# Crystals with the wurtzite structure: mean nearest-neighbour distance, lattice parameter c and band gap

Calculated with HSE06 in the unnamed plane-wave code, the mean nearest-neighbour distance, lattice parameter c and band gap of 9 crystals with the wurtzite structure are summarized in the following table.

\begin{tabular}{lrrr}
\hline
crystal & mean nearest-neighbour distance (Å) & c (Å) & band gap (eV) \\
\hline
BN & 1.55 & 4.191 & 6.52 \\
BP & 1.95 & 5.277 & 1.67 \\
MgO & 1.97 & 5.047 & 5.17 \\
ZnO & 1.98 & 5.222 & 2.51 \\
CdO & 2.19 & 5.705 & 1.10 \\
ZnS & 2.35 & 6.279 & 3.35 \\
MgS & 2.45 & 6.450 & 4.53 \\
InP & 2.55 & 6.834 & 1.44 \\
CdTe & 2.84 & 7.597 & 1.54 \\
\hline
\end{tabular}

There is a clear tendency for the lattice parameter c to be larger in crystals whose mean nearest-neighbour distance is larger. Exceptions do occur. MgO has a larger mean nearest-neighbour distance than BP (1.97 Å against 1.95 Å), yet its lattice parameter c is smaller (5.047 Å against 5.277 Å). At 2.84 Å, the mean nearest-neighbour distance of CdTe is the largest in the table. That of BN, 1.55 Å, is the smallest.